### Computed maximum atomic spin moment and density of states near the Fermi level for point defects in crystals that contain iron

The table lists maximum atomic spin moment and density of states near the Fermi level for 8 point defects in crystals that contain iron, calculated with BEEF-vdW in VASP. The crystal structures used here had been relaxed with r2SCAN.

| crystal | crystal structure | defect | max. spin moment of an atom (μB) | DOS within 0.4 eV of the Fermi level (states/eV per atom) |
|---|---|---|---|---|
| FeNiPt2 | P4/mmm | Mn-doped, cell of 32 atoms | 3.7 | 0.892 |
| MnAl2FeRh4 | P4/mmm | Mg-doped, cell of 32 atoms | 3.7 | 0.416 |
| FeNi3 | Cu3Au type | Mn-doped, cell of 32 atoms | 3.1 | 0.887 |
| GaFeCo2 | Heusler | Ge-doped, cell of 32 atoms | 2.8 | 0.453 |
| FeCo | CsCl type | Si-doped, cell of 32 atoms | 2.8 | 0.897 |
| Al3Fe5 | Im-3m | Fe vacancy (next to 8 Fe), cell of 31 atoms | 2.5 | 0.944 |
| GaFe3 | Fm-3m | Co-doped, cell of 32 atoms | 2.4 | 0.959 |
| AlFe3 | Fm-3m | Co-doped, cell of 32 atoms | 2.4 | 0.952 |

Mn-doped FeNiPt2 (0.892 states/eV per atom) and Si-doped FeCo (0.897 states/eV per atom) are close in density of states near the Fermi level, yet their maximum atomic spin moment is 3.7 μB and 2.8 μB. Density of states near the Fermi level and maximum atomic spin moment tend to move in opposite directions: where density of states near the Fermi level is higher, maximum atomic spin moment is usually smaller. An exception: Mn-doped FeNiPt2 has a higher density of states near the Fermi level than Ge-doped GaFeCo2 (0.892 states/eV per atom, 0.453 states/eV per atom), while its maximum atomic spin moment of 3.7 μB is larger than the 2.8 μB of Ge-doped GaFeCo2.